### A table of calculated formation energy, volume per atom and lattice parameter b for crystals of space group Immm that contain platinum

We calculated the formation energy, volume per atom and lattice parameter b of 13 crystals of space group Immm that contain platinum with PBE+U, using VASP 6.6.1, and collected the results in the table below.

| crystal | formation energy (eV/atom) | volume per atom (Å³) | b (Å) |
|---|---|---|---|
| CaMn3Pt4O12 | −1.468 | 11.57 | 7.745 |
| EuAl4Ga2Pt6 | −0.807 | 16.91 | 8.454 |
| GdTbPt2Si4 | −0.964 | 18.33 | 8.531 |
| GdPtSi2 | −0.957 | 18.45 | 8.535 |
| EuGa6Fe2Pt4 | −0.492 | 16.43 | 8.556 |
| GdPtGe2 | −0.853 | 20.00 | 8.808 |
| EuPtGe2 | −0.733 | 21.18 | 9.045 |
| Gd6GaPt2 | −0.664 | 27.10 | 9.735 |
| Gd3Ga8Pt3 | −0.741 | 18.82 | 9.998 |
| Eu2TmGa9Pt2 | −0.579 | 19.79 | 10.038 |
| Gd2ErAl9Pt2 | −0.682 | 18.98 | 10.058 |
| Gd3Ga9Pt2 | −0.671 | 19.09 | 10.128 |
| Gd3Ga5Pt2Ge4 | −0.547 | 19.47 | 10.429 |

Crystals with a higher formation energy mostly showed a larger lattice parameter b as well. The comparison of EuGa6Fe2Pt4 with Gd2ErAl9Pt2 ran counter to this: a formation energy of −0.492 eV/atom against −0.682 eV/atom came with a lattice parameter b of 8.556 Å against 10.058 Å, so the lattice parameter b of EuGa6Fe2Pt4 was smaller. For the 7 crystals that contain gallium, the mean lattice parameter b came to 9.620 Å. For the remaining crystals it came to 8.787 Å. The calculations placed Gd3Ga5Pt2Ge4 at the top of the range in lattice parameter b, with 10.429 Å, and CaMn3Pt4O12 at the bottom, with 7.745 Å.